## Longitudinal speed of sound, volume per atom, bulk modulus and Young's modulus across crystals of three elements

This data set contains 10 crystals of three elements. For each, VASP 6.6.1 with PBEsol provides the calculated longitudinal speed of sound, volume per atom, bulk modulus and Young's modulus.

```
crystal   structure  longitudinal speed of sound (km/s)  volume per atom (Å³)  bulk modulus (GPa)  Young's modulus (GPa)
ZnWO4         F-43m                                4.94                25.893                  67                  30.81
LuZr2B6        R-3m                                8.41                10.318                 230                 513.63
CdHgS2        P-4m2                                3.65                25.157                  61                  45.64
Zn4S3O        P-43m                                5.49                17.160                  90                  92.64
TiTaRh6       Fm-3m                                6.26                13.978                 278                 404.11
Ti2FeCo     Heusler                                6.52                12.519                 194                 205.11
K4Br3F        Pm-3m                                3.30                32.354                  17                  23.16
Hf4CN          Cmmm                                5.09                15.466                 201                 271.33
AlGa2Sb3      I-4m2                                4.27                28.845                  53                  76.44
Al4As3P          Cm                                6.15                22.273                  76                 100.78
```

At 32.354 Å³, the volume per atom of K4Br3F is the largest in the table. LuZr2B6 sits at the other end with 10.318 Å³. Crystals with a larger volume per atom mostly have a lower bulk modulus. ZnWO4 and CdHgS2 run against this tendency: ZnWO4 has the larger volume per atom (25.893 Å³ against 25.157 Å³), yet its bulk modulus is higher (67 GPa against 61 GPa).